Listed below are the energy above the bulk and ionisation energy of 7 sheets that contain chlorine. The values were calculated with the unnamed plane-wave code at the r2SCAN+D3(BJ) level.

| crystal | form | energy above the bulk (J/m²) | ionisation energy (eV) |
|---|---|---|---|
| CdCl2 | 2 layers | 0.201 | 8.359 |
| CaCl2O4 | 2 layers | 0.329 | 4.937 |
| CuCl2 | single layer | 0.215 | 7.093 |
| GaTeCl | 2 layers | 0.249 | 6.817 |
| AlCl3 | 2 layers | 0.196 | 8.198 |
| NaNbCl6 | 2 layers | 0.229 | 7.967 |
| Zr2TiSnN4Cl4 | single layer | 0.239 | 6.844 |

A higher energy above the bulk is generally accompanied by a lower ionisation energy, although the trend is not strict. One counterexample is found in CdCl2, whose energy above the bulk is higher than that of AlCl3 (0.201 J/m² against 0.196 J/m²) while its ionisation energy is higher (8.359 eV against 8.198 eV).